**Values of substitution energy and gap between filled and empty levels across phosphorus-doped crystals that contain oxygen**

We ran PBEsol calculations in VASP 6.6.1 on 13 phosphorus-doped crystals that contain oxygen and collected their substitution energy and gap between filled and empty levels in the table below.

```
crystal,crystal structure,defect,substitution energy (eV),gap between filled and empty levels (eV)
ZnCr2Se2O2,Cm,"P-doped, cell of 28 atoms",0.99,0.000
GeSn3O8,Pmmm,"P-doped, cell of 24 atoms",5.75,0.000
Ca3PbO,Pm-3m,"P-doped, cell of 35 atoms",5.01,0.000
ZnHgO2,P3m1,"P-doped, cell of 36 atoms",2.91,0.000
K2NiO2,I4/mmm,"P-doped, −1% biaxial strain in the (001) plane, cell of 25 atoms",4.43,0.000
Mg6ZnCdO8,P4/mmm,"P-doped, cell of 32 atoms",7.55,0.000
Ba2Bi2Se3O2,C2/m,"P-doped, cell of 27 atoms",2.31,0.000
Zn3CdO4,P3m1,"P-doped, cell of 32 atoms",4.45,0.000
Ba3HfTi2O9,Cmm2,"P-doped, cell of 30 atoms",8.11,0.119
BaSrTi2O6,I4mm,"P-doped, cell of 40 atoms",7.66,0.229
BiVO4,I4_1/amd,"P-doped, cell of 36 atoms",5.91,0.511
ZnCdSiO4,I2_12_12_1,"P-doped, cell of 28 atoms",5.16,0.673
YGaO3,Pnma,"P-doped, cell of 40 atoms",7.74,0.746
```

Of all the entries, P-doped Ba3HfTi2O9 has the highest substitution energy, at 8.11 eV, and P-doped ZnCr2Se2O2 has the lowest, at 0.99 eV. On the whole, the gap between filled and empty levels goes up as the substitution energy goes up. Expect some exceptions.

Take P-doped Mg6ZnCdO8 (substitution energy 7.55 eV, gap between filled and empty levels 0.000 eV) and P-doped ZnCdSiO4 (substitution energy 5.16 eV, gap between filled and empty levels 0.673 eV). The first has the higher substitution energy, but its gap between filled and empty levels is smaller, which goes against the trend. P-doped BaSrTi2O6 and P-doped YGaO3 have nearly the same substitution energy, 7.66 eV and 7.74 eV, but clearly different values of the gap between filled and empty levels, 0.229 eV and 0.746 eV. The defect energies refer to neutral defects, with atoms exchanged with the pure elements.